# Fermi velocity and density of states near the Fermi level of crystals that contain bismuth

The table below lists the Fermi velocity and density of states near the Fermi level of 13 crystals that contain bismuth, as calculated with LDA in Elk 10.4.9. The geometries entering these calculations come from an earlier relaxation with PBEsol.

```json
[
  {"crystal": "LiBi (P4/mmm)", "mean Fermi velocity (×10⁵ m/s)": 13.074, "DOS within 0.2 eV of the Fermi level (states/eV per atom)": 0.322},
  {"crystal": "NaBi (P4/mmm)", "mean Fermi velocity (×10⁵ m/s)": 11.032, "DOS within 0.2 eV of the Fermi level (states/eV per atom)": 0.357},
  {"crystal": "InBi (rock salt)", "mean Fermi velocity (×10⁵ m/s)": 10.887, "DOS within 0.2 eV of the Fermi level (states/eV per atom)": 0.640},
  {"crystal": "PtBi (NiAs type)", "mean Fermi velocity (×10⁵ m/s)": 8.997, "DOS within 0.2 eV of the Fermi level (states/eV per atom)": 0.457},
  {"crystal": "AlBBiAs (P3m1)", "mean Fermi velocity (×10⁵ m/s)": 8.722, "DOS within 0.2 eV of the Fermi level (states/eV per atom)": 0.375},
  {"crystal": "CsBi (P4/mmm)", "mean Fermi velocity (×10⁵ m/s)": 8.689, "DOS within 0.2 eV of the Fermi level (states/eV per atom)": 0.438},
  {"crystal": "LuBi (rock salt)", "mean Fermi velocity (×10⁵ m/s)": 7.544, "DOS within 0.2 eV of the Fermi level (states/eV per atom)": 0.152},
  {"crystal": "YBi (rock salt)", "mean Fermi velocity (×10⁵ m/s)": 7.373, "DOS within 0.2 eV of the Fermi level (states/eV per atom)": 0.153},
  {"crystal": "ScBi (rock salt)", "mean Fermi velocity (×10⁵ m/s)": 6.338, "DOS within 0.2 eV of the Fermi level (states/eV per atom)": 0.200},
  {"crystal": "ThBi (R-3m)", "mean Fermi velocity (×10⁵ m/s)": 5.407, "DOS within 0.2 eV of the Fermi level (states/eV per atom)": 1.069},
  {"crystal": "LaBi (rock salt)", "mean Fermi velocity (×10⁵ m/s)": 5.007, "DOS within 0.2 eV of the Fermi level (states/eV per atom)": 0.151},
  {"crystal": "InBiS2 (P-6m2)", "mean Fermi velocity (×10⁵ m/s)": 3.969, "DOS within 0.2 eV of the Fermi level (states/eV per atom)": 0.230},
  {"crystal": "ThBi (CsCl type)", "mean Fermi velocity (×10⁵ m/s)": 3.777, "DOS within 0.2 eV of the Fermi level (states/eV per atom)": 1.067}
]
```

No clear connection between the density of states near the Fermi level and the Fermi velocity can be seen among these crystals. Along ScBi 6.338 ×10⁵ m/s, YBi 7.373 ×10⁵ m/s, LaBi 5.007 ×10⁵ m/s, where one element descends its group, the Fermi velocity does not move steadily up or down.